## Results for films that contain nitrogen: density of states near the Fermi level, surface energy and mean nearest-neighbour distance

Unnamed-code calculations at the r2SCAN level provide the density of states near the Fermi level, surface energy and mean nearest-neighbour distance listed here for 11 films that contain nitrogen.

\begin{tabular}{lrrrrr}
\hline
crystal & crystal structure & film & DOS within 0.2 eV of the Fermi level (states/eV per atom) & surface energy (J/m²) & mean nearest-neighbour distance (Å) \\
\hline
Ga3Sb2N(100) & I-4m2 & 5.8 Å & 0.2 & 0.4 & 2.294 \\
ThN(001) & rock salt & 5.1 Å & 1.0 & 1.3 & 2.246 \\
ZrHfTiN3(010) & Imm2 & 4.4 Å & 0.5 & 1.6 & 2.159 \\
Hf4N3(100) & I4/mmm & 6.7 Å & 0.5 & 1.7 & 2.199 \\
WN(11-20) & WC type & 7.1 Å & 0.5 & 2.0 & 2.130 \\
ZrHfN(100) & Cmmm & 11.2 Å & 0.6 & 2.3 & 2.217 \\
Ti2AlN(11-20) & P6\_3/mmc & 6.0 Å & 0.6 & 2.4 & 2.167 \\
VWN2(100) & Imm2 & 7.0 Å & 0.5 & 2.8 & 2.042 \\
Nb4CN(010) & P2\_1/m & 6.2 Å & 0.8 & 3.0 & 2.087 \\
Ta2N(11-20) & P-31m & 7.9 Å & 0.5 & 3.4 & 2.103 \\
Ti2CN(11-20) & R-3m & 6.0 Å & 0.6 & 3.4 & 1.999 \\
\hline
\end{tabular}

Where the mean nearest-neighbour distance is larger, the surface energy tends to be lower. ZrHfN(100) and ZrHfTiN3(010) go against this tendency. The mean nearest-neighbour distance of ZrHfN(100) is larger (2.217 Å against 2.159 Å), but its surface energy is higher (2.3 J/m² against 1.6 J/m²). With 2.294 Å, Ga3Sb2N(100) has the largest mean nearest-neighbour distance listed, while Ti2CN(11-20) has the smallest at 1.999 Å.